**Films with (001) faces, work function, net spin moment per atom and density of states near the Fermi level**

This table holds the calculated work function, net spin moment per atom and density of states near the Fermi level of 12 films with (001) faces. The calculations were done in VASP at the LDA level. The crystal structures had been relaxed with PBEsol before these calculations.

```json
[
  {"crystal": "Al3Fe2(001)", "crystal structure": "I4/mmm", "film": "7.1 Å", "work function (eV)": 3.4, "net moment per atom (μB)": 0.0, "DOS within 0.2 eV of the Fermi level (states/eV per atom)": 0.782},
  {"crystal": "Al3Fe4(001)", "crystal structure": "–", "film": "10 Å, Al at the surface", "work function (eV)": 3.9, "net moment per atom (μB)": 1.0, "DOS within 0.2 eV of the Fermi level (states/eV per atom)": 0.844},
  {"crystal": "LaMnSi2(001)", "crystal structure": "Cmcm", "film": "10.0 Å", "work function (eV)": 3.9, "net moment per atom (μB)": 0.5, "DOS within 0.2 eV of the Fermi level (states/eV per atom)": 0.665},
  {"crystal": "AlIn2Fe4(001)", "crystal structure": "–", "film": "10 Å, In at the surface", "work function (eV)": 4.3, "net moment per atom (μB)": 1.1, "DOS within 0.2 eV of the Fermi level (states/eV per atom)": 0.946},
  {"crystal": "HfTiZn(001)", "crystal structure": "–", "film": "11 Å, Hf at the surface", "work function (eV)": 4.5, "net moment per atom (μB)": 0.0, "DOS within 0.2 eV of the Fermi level (states/eV per atom)": 1.034},
  {"crystal": "RbFeS2(001)", "crystal structure": "C2/c", "film": "7.2 Å", "work function (eV)": 4.7, "net moment per atom (μB)": 0.6, "DOS within 0.2 eV of the Fermi level (states/eV per atom)": 0.683},
  {"crystal": "AlCo(001)", "crystal structure": "P2_13", "film": "9.1 Å", "work function (eV)": 4.7, "net moment per atom (μB)": 0.2, "DOS within 0.2 eV of the Fermi level (states/eV per atom)": 1.037},
  {"crystal": "Ni2Pt(001)", "crystal structure": "–", "film": "12 Å, Ni at the surface", "work function (eV)": 5.0, "net moment per atom (μB)": 0.5, "DOS within 0.2 eV of the Fermi level (states/eV per atom)": 1.784},
  {"crystal": "AlCoRu(001)", "crystal structure": "Cmcm", "film": "10.6 Å", "work function (eV)": 5.0, "net moment per atom (μB)": 0.6, "DOS within 0.2 eV of the Fermi level (states/eV per atom)": 1.269},
  {"crystal": "Co(001)", "crystal structure": "fcc", "film": "19.1 Å", "work function (eV)": 5.1, "net moment per atom (μB)": 1.6, "DOS within 0.2 eV of the Fermi level (states/eV per atom)": 1.251},
  {"crystal": "Ni2Rh3(001)", "crystal structure": "–", "film": "9 Å, Ni at the surface", "work function (eV)": 5.1, "net moment per atom (μB)": 0.3, "DOS within 0.2 eV of the Fermi level (states/eV per atom)": 1.724},
  {"crystal": "Ni4Pd2Pt3(001)", "crystal structure": "–", "film": "12 Å, Pd at the surface", "work function (eV)": 5.3, "net moment per atom (μB)": 0.4, "DOS within 0.2 eV of the Fermi level (states/eV per atom)": 1.716}
]
```

If you sort the crystals by work function, the net spin moment per atom does not rise or fall in any clear pattern.